This table holds calculated volume per atom and band gap for 8 crystals that contain rubidium. The method was PBE+D3(BJ), and the program VASP 6.6.1.

```
crystal	structure	volume per atom (Å³)	band gap (eV)
RbAs2	R-3m	30.7	0.00
Rb2As	I4/mmm	36.6	0.00
RbAs8	P-3m1	35.3	0.00
RbSi2	P4/mmm	36.6	0.00
RbH	rock salt	26.2	2.89
RbBr	CsCl type	34.7	4.13
RbBr	rock salt	40.9	4.33
RbCl	rock salt	35.8	4.95
```

The mean band gap is 0.00 eV among the 3 crystals that contain arsenic and 3.26 eV among the remainder. The volume per atom does not follow the band gap in any evident way here.